This page collects 14 crystals that contain carbon together with their minimum optical phonon frequency, elastic constant C11 and elastic constant C13, which we calculated with PET-OMAD-S using UPET.

```
crystal       structure  min. optical phonon at Γ (cm⁻¹)  C11 (GPa)  C13 (GPa)
TiTa2NbC4           R3m                             92.1      474.1        199
Ta2SiC           P4/mmm                           −109.7      342.1         96
Ti4HgPbC2         P-6m2                             43.5      256.7         66
HfVWC3             P3m1                            101.1      516.0        192
V2WC3             P-62c                            187.4      543.0        176
TaNb5C6           P-6m2                             54.5      428.1        158
Nb6WP5C2           P3m1                             61.8      315.3        152
MoSi4C5            P3m1                             88.8      399.1        107
V2SiC            P4/mmm                           −161.0      334.3         89
Si2GeSnC2          P3m1                             78.9      198.3         67
Zr3Hf3Al6C10      P-3m1                             49.8      390.6         97
YB2C2            P4/mbm                            151.1      519.9         49
TiTaNb2C4         I-4m2                            141.4      578.5        121
MgZrOs2C4          P4mm                             75.4      328.2        162
```

The highest minimum optical phonon frequency in the table belongs to V2WC3 (187.4 cm⁻¹), and the lowest to V2SiC (−161.0 cm⁻¹). Crystals with a higher minimum optical phonon frequency mostly have a higher elastic constant C11 as well, although the trend is not strict.

Si2GeSnC2 and Ta2SiC break the pattern: Si2GeSnC2 has the higher minimum optical phonon frequency of the two (78.9 cm⁻¹ versus −109.7 cm⁻¹), and still its elastic constant C11 (198.3 GPa) is lower than that of Ta2SiC (342.1 GPa). If we separate out the 4 crystals that contain silicon, their mean minimum optical phonon frequency is −25.8 cm⁻¹, against 95.8 cm⁻¹ for the remainder of the table. Imaginary phonon frequencies appear in the table as negative numbers, and wherever one of them turns up, the structure is not stable in this form. The calculations cannot confirm that all of these crystals can be produced, and some of them have so far existed only on paper.